# Computed Poisson's ratio, lattice parameter a and Debye temperature across crystals with the zinc-blende structure

The calculations used AM05 in VASP and cover 13 crystals with the zinc-blende structure. For each, the table gives the Poisson's ratio, lattice parameter a and Debye temperature.

| crystal | Poisson's ratio | a (Å) | elastic Debye temperature (K) |
|---|---|---|---|
| AlN | 0.2520 | 4.3773 | 916.4 |
| GaN | 0.2569 | 4.4945 | 618.2 |
| BAs | 0.1481 | 4.7753 | 679.3 |
| BeS | 0.2165 | 4.8492 | 713.2 |
| InN | 0.3213 | 4.9912 | 373.6 |
| SnC | 0.2377 | 5.0320 | 468.4 |
| ZnS | 0.2981 | 5.3742 | 359.5 |
| CuSe | 0.4340 | 5.4149 | 167.4 |
| GaAs | 0.2338 | 5.6681 | 334.2 |
| CdSe | 0.3526 | 6.1124 | 185.7 |
| GaSb | 0.2390 | 6.1266 | 254.3 |
| CdTe | 0.3341 | 6.5214 | 162.4 |
| HgTe | 0.3341 | 6.5444 | 139.4 |

The highest Poisson's ratio in the table belongs to CuSe, at 0.4340, and the lowest Poisson's ratio to BAs, at 0.1481. There is a tendency for the Debye temperature to be lower where the Poisson's ratio is higher. GaN and GaAs run against this tendency. GaN has the higher Poisson's ratio of the two (0.2569 against 0.2338), yet its Debye temperature is higher (618.2 K against 334.2 K). Along AlN 0.2520, GaN 0.2569, InN 0.3213, where only one element changes down a group, each step raises the Poisson's ratio.